# Calculated ionisation energy, band gap and electron affinity for films that contain selenium

Calculated values only: ionisation energy, band gap and electron affinity of 7 films that contain selenium, obtained with SIESTA at the BLYP level. Structures used here were first relaxed at the PBE level.

```
crystal           crystal structure   film  ionisation energy (eV)  band gap (eV)  electron affinity (eV)
Cd2HgSeS2(11-20)               P3m1  6.4 Å                     5.3           1.51                     3.8
Pb6SeS5(110)                   P2/m  7.4 Å                     4.7           0.95                     3.7
Pb4TeSeS2(11-20)                R3m  4.4 Å                     4.5           1.60                     2.9
MgZn4Se4S(11-20)                R3m  6.1 Å                     5.5           2.38                     3.1
CdPbSeS(11-20)                  R3m  6.3 Å                     5.0           1.63                     3.4
ScSnSe2I(100)                 I-4m2  4.5 Å                     5.4           1.61                     3.8
Sc2GeTe3Se(100)                Imm2  8.7 Å                     4.3           0.52                     3.8
```

Of all entries, MgZn4Se4S(11-20) has the largest band gap (2.38 eV) and Sc2GeTe3Se(100) the smallest (0.52 eV). Sorting by band gap puts the crystals roughly, but not strictly, in order of rising ionisation energy. Not every pair fits. Pb4TeSeS2(11-20) has 1.60 eV for the band gap and Cd2HgSeS2(11-20) has 1.51 eV, but the ionisation energy of Pb4TeSeS2(11-20) (4.5 eV) is lower than that of Cd2HgSeS2(11-20) (5.3 eV). Compare Pb4TeSeS2(11-20) and ScSnSe2I(100). Their band gaps almost match (1.60 eV, 1.61 eV), while their ionisation energies differ clearly (4.5 eV, 5.4 eV).